## Calculated formation energy and volume per atom for crystals of space group C2/m

For 18 crystals of space group C2/m, the formation energy and volume per atom were computed at the PBE level in SIESTA and are listed here.

```
crystal       formation energy (eV/atom)  volume per atom (Å³)
LiTaO3                           -2.6999                  12.4
Sc5In2N7                         -1.4631                  12.0
ScBiN2                           -0.6321                  14.6
Hf2GeSnO8                        -2.2797                  11.1
ZrHf2GeO8                        -2.7922                  10.9
Hg6SeS5                          -0.4004                  21.4
In2Sn5                            0.0435                  28.7
Na4PtRuSb4                       -0.2314                  26.0
Nb3Mo4                           -0.1162                  16.7
TiIr3O8                          -1.3941                  10.9
Ti3NbO8                          -2.9870                  11.0
Ta3Nb2C5                         -0.6775                  11.3
Hf2Ta3C5                         -0.8481                  11.7
Y4Hf2TiSnO14                     -3.2756                  13.0
VMn3O8                           -1.9512                   9.6
Na2IrO3                          -1.2818                  11.7
Ca6AlAu                          -0.2199                  33.0
Zr4CN3                           -1.7527                  12.4
```

On the whole, the formation energy tended to be higher where the volume per atom was larger. Comparing Y4Hf2TiSnO14 with TiIr3O8 gave an exception. Y4Hf2TiSnO14 had a larger volume per atom, 13.0 Å³ against 10.9 Å³, and still a formation energy that was lower, -3.2756 eV/atom against -1.3941 eV/atom. We saw the same kind of deviation for LiTaO3 and Ta3Nb2C5. Here LiTaO3 showed the larger volume per atom (12.4 Å³, compared with 11.3 Å³ for Ta3Nb2C5), but the formation energy computed for LiTaO3, -2.6999 eV/atom, was lower than the -0.6775 eV/atom computed for Ta3Nb2C5. TiIr3O8 and Ti3NbO8 were close in volume per atom, at 10.9 Å³ and 11.0 Å³, yet far apart in formation energy, at -1.3941 eV/atom and -2.9870 eV/atom. The highest formation energy in the table was found for In2Sn5, at 0.0435 eV/atom. The lowest formation energy was that of Y4Hf2TiSnO14, at -3.2756 eV/atom. The 8 crystals that contain oxygen had a mean formation energy of -2.3327 eV/atom, the others one of -0.6298 eV/atom.